Calculated density of states near the Fermi level and degree of spin polarisation near the Fermi level for 12 crystals of space group Pm-3m are tabulated here. Method: WC, program: FLEUR. Before these runs, all structures were relaxed using PBEsol. The mean atomic mass is not a calculated result. It follows from the formula.

| crystal | DOS within 0.2 eV of the Fermi level (states/eV per atom) | mean atomic mass (u) | degree of spin polarisation (%) |
|---|---|---|---|
| GaFe3N | 1.138 | 50.3 | 12 |
| GaFe3P | 0.663 | 53.6 | 24 |
| Mn3GaN | 0.649 | 49.7 | 27 |
| Pr3InO | 5.046 | 110.7 | 89 |
| GaCo3N | 0.644 | 52.1 | 21 |
| CdCo3N | 0.906 | 60.6 | 43 |
| GaFe3O | 0.790 | 50.7 | 59 |
| MnFe3N | 1.413 | 47.3 | 15 |
| EuB6 | 0.786 | 31.0 | 94 |
| Co3PbN | 0.953 | 79.6 | 23 |
| Fe4N | 1.319 | 47.5 | 34 |
| Mn3SnC | 0.733 | 59.1 | 39 |

No clear link between the degree of spin polarisation near the Fermi level and the mean atomic mass is visible here. Crystals that contain nitrogen, 7 in all, show a mean degree of spin polarisation near the Fermi level of 25 %. For the others the mean is 61 %.